### Calculated elastic constant C13, Poisson's ratio, electron–phonon coupling constant and elastic constant C11 for crystals that contain silicon

This table covers 6 crystals that contain silicon. For each, the elastic constant C13, Poisson's ratio, electron–phonon coupling constant and elastic constant C11 were computed with PBEsol. The unnamed code was used.

```
crystal           C13 (GPa)  Poisson's ratio  electron–phonon coupling λ  C11 (GPa)
TiVSi (P4/nmm)        93.35           0.3466                       0.414      195.6
Cu2Si (P-62m)        101.26           0.3932                       0.324      253.4
Zr2WSi2 (P4/mbm)     117.20           0.2294                       0.209      349.6
TiMoSiC (P6_3mc)     161.36           0.2572                       0.422      324.6
NbMoSiC (P3m1)       176.49           0.3549                       0.875      288.5
Nb4Si2CN (P-3m1)     190.77           0.2976                       0.571      305.6
```

When the crystals are compared, a higher elastic constant C11 is usually matched by a lower Poisson's ratio. Against this tendency, the Poisson's ratio of Cu2Si (0.3932) is higher than that of TiVSi (0.3466), although Cu2Si has a higher elastic constant C11 (253.4 GPa against 195.6 GPa). At the top of the range in Poisson's ratio stands Cu2Si, with 0.3932. At the bottom stands Zr2WSi2, with 0.2294. It cannot be concluded from calculations of this kind that every crystal listed can be made. Some of them exist only on paper.